For 6 crystals of the CsCl type, the lattice parameters a given here were obtained from calculations with PBE+D3(BJ), performed in the unnamed plane-wave code. The mean atomic mass requires no calculation of the crystal, since it is fixed by the chemical formula.

\begin{tabular}{lrr}
\hline
crystal & a (Å) & mean atomic mass (u) \\
\hline
CoAl & 2.82 & 43.0 \\
RhAl & 2.97 & 64.9 \\
IrAl & 2.99 & 109.6 \\
AuZn & 3.14 & 131.2 \\
ScAg & 3.38 & 76.4 \\
TlI & 4.19 & 165.6 \\
\hline
\end{tabular}

The table shows a tendency for the lattice parameter a to increase along with the mean atomic mass, such that crystals with a higher mean atomic mass mostly have a larger lattice parameter a. One deviation concerns IrAl and ScAg. The mean atomic mass is higher for IrAl, at 109.6 u against 76.4 u, but the lattice parameter a of IrAl, 2.99 Å, is smaller than that of ScAg, 3.38 Å.

The values of the lattice parameter a span the interval between 2.82 Å, found for CoAl, and 4.19 Å, found for TlI. Descending one group of the periodic table in a single element gives the series CoAl 2.82 Å, RhAl 2.97 Å, IrAl 2.99 Å, along which the lattice parameter a increases throughout. On average, the lattice parameter a is 2.93 Å for the 3 crystals that contain aluminium and 3.57 Å for the others.